Calculated minimum direct gap and effective hole mass of crystals of four elements

Here we collect the minimum direct gap and effective hole mass of 12 crystals of four elements. The values come from calculations with r2SCAN, run in VASP. The geometries come from an earlier relaxation with rev-vdW-DF2. The mean atomic mass is set by the formula of each crystal. The calculations do not affect it.

```
crystal	structure	mean atomic mass (u)	minimum direct gap (eV)	hole mass (mₑ)
ScGe2SbTe5	P3m1	106	0.365	0.1
GeSnBi2Te5	R3m	139	0.397	0.5
GeBi2Sb2Te7	P3m1	136	0.407	0.1
SnBiSbTe4	R3m	137	0.419	0.1
TiSn4Se8S2	P3m1	81	0.603	0.9
Sn2Pb2Te3Se	Pm	139	0.685	0.2
Ge4TeSe2S	Pm	76	0.835	0.5
Mo4Te6SeS	Pm	105	0.927	1.8
WMo3Te5S3	Pm	100	1.036	1.8
MgPbSeS	P6_3mc	86	2.394	0.7
TlAgTeO3	Iba2	81	2.402	4.2
LaAgNCl	R3m	74	2.732	1.2
```

The effective hole mass and the minimum direct gap tend to rise together. A larger effective hole mass usually goes with a larger minimum direct gap. GeSnBi2Te5 and SnBiSbTe4 break the pattern. The effective hole mass is 0.5 mₑ for GeSnBi2Te5 and 0.1 mₑ for SnBiSbTe4. The minimum direct gap is 0.397 eV for GeSnBi2Te5 and 0.419 eV for SnBiSbTe4, so that of GeSnBi2Te5 is smaller. TiSn4Se8S2 likewise goes against the tendency when set beside Ge4TeSe2S. Its effective hole mass of 0.9 mₑ exceeds the 0.5 mₑ of Ge4TeSe2S. However, the minimum direct gap of TiSn4Se8S2 is smaller: 0.603 eV, against 0.835 eV for Ge4TeSe2S. The minimum direct gap is largest for LaAgNCl, at 2.732 eV. It is smallest for ScGe2SbTe5, at 0.365 eV. Among these crystals, 9 contain tellurium. Their mean minimum direct gap is 0.830 eV. For the rest it is 1.910 eV.